## Calculated elastic constant C11, Young's modulus and lattice parameter a of crystals of space group P-43m that contain sulfur

Listed below are 10 crystals of space group P-43m that contain sulfur together with their elastic constant C11, Young's modulus and lattice parameter a, as calculated with PET-MAD-S 1.6 using UPET.

| crystal | C11 (GPa) | Young's modulus (GPa) | a (Å) |
|---|---|---|---|
| Li3NbS4 | 26.17 | 9.57 | 6.0766 |
| Cs4SeS4 | 27.84 | 19.54 | 6.9802 |
| Cs4SnS4 | 29.03 | 22.35 | 7.0158 |
| K4SnS4 | 39.55 | 28.10 | 6.4921 |
| Hg4SeS3 | 59.85 | 34.36 | 6.0027 |
| Cd4SeS3 | 67.78 | 40.10 | 5.9398 |
| Y4P2S3 | 91.71 | 34.72 | 6.4332 |
| Zn3CdS4 | 93.32 | 74.13 | 5.5115 |
| NbCu3S4 | 94.34 | 65.88 | 5.4989 |
| Zn4SeS3 | 98.34 | 85.72 | 5.4609 |

With 7.0158 Å, the lattice parameter a of Cs4SnS4 is the largest in the table. That of Zn4SeS3, 5.4609 Å, is the smallest. The Young's modulus and the lattice parameter a tend to move in opposite directions: where the Young's modulus is higher, the lattice parameter a is mostly smaller. One counterexample is Cs4SnS4, whose Young's modulus of 22.35 GPa is higher than that of Li3NbS4 (9.57 GPa). Its lattice parameter a of 7.0158 Å is nevertheless larger than the 6.0766 Å found for Li3NbS4. In the series Zn4SeS3 5.4609 Å, Cd4SeS3 5.9398 Å, Hg4SeS3 6.0027 Å, one element is replaced by the next heavier member of its group, and the lattice parameter a rises at each step.